**Films that contain cobalt and their calculated density of states near the Fermi level and work function**

For this part of the work we calculated the density of states near the Fermi level and work function of 9 films that contain cobalt, using PBE as implemented in VASP, and the results are collected in the table below. All calculations start from structures that had previously been relaxed with PBEsol.

| crystal | crystal structure | film | DOS within 0.2 eV of the Fermi level (states/eV per atom) | work function (eV) |
|---|---|---|---|---|
| CoNiPd(11-20) | P3m1 | 7.8 Å | 1.2 | 4.53 |
| MnFe3Co(100) | – | 11 Å, Mn at the surface | 1.0 | 4.09 |
| TiTaCo2Si2(100) | Pmn2_1 | 5.5 Å | 0.9 | 4.52 |
| CoSn(10-10) | P6/mmm | 10.5 Å | 0.8 | 4.25 |
| CoNiSiGe(110) | Pmm2 | 6.7 Å | 0.7 | 4.69 |
| AlCoIrGe(110) | – | 8 Å, Ge at the surface | 0.5 | 4.78 |
| Al2CoCu(100) | Pmn2_1 | 8.3 Å | 0.4 | 4.57 |
| Co3Ni5Pt2Si20(11-20) | – | 9 Å, Pt at the surface | 0.3 | 4.85 |
| CoNiSi4(100) | C2/m | 18.5 Å | 0.2 | 4.90 |

As the density of states near the Fermi level becomes higher, the work function generally becomes smaller, though a few crystals may depart from this pattern. Against this trend, CoNiPd(11-20) combines a higher density of states near the Fermi level than CoSn(10-10) (1.2 states/eV per atom versus 0.8 states/eV per atom) with a work function that is larger (4.53 eV versus 4.25 eV). The largest work function in the table belongs to CoNiSi4(100) (4.90 eV), and the smallest to MnFe3Co(100) (4.09 eV).